# Computed band gaps for crystals of space group Cm

The following table gives the band gaps of 8 crystals of space group Cm, as calculated with LDA in GPAW. The calculations used structures that had previously been relaxed with r2SCAN. The mean atomic mass required no calculation of the crystal and was obtained from the formula alone.

```
crystal,band gap (eV),mean atomic mass (u)
Si5Ge,0.30,36
TaNb4VC2N4,0.00,57
Ga5InN6,1.34,46
Sn4Se5S3,0.28,80
AlNiCu3,0.00,55
HfTiN2,0.00,64
MgVAsO6,2.12,27
Si4Ge3Sn2C,0.00,58
```

A tendency was apparent for the band gap to be smaller in crystals whose mean atomic mass was higher. This did not hold for Sn4Se5S3 and TaNb4VC2N4. The mean atomic mass of Sn4Se5S3, 80 u, exceeded that of TaNb4VC2N4, 57 u, but the band gap of Sn4Se5S3 was larger, at 0.28 eV against 0.00 eV. Calculations with LDA generally underestimate band gaps relative to measurement.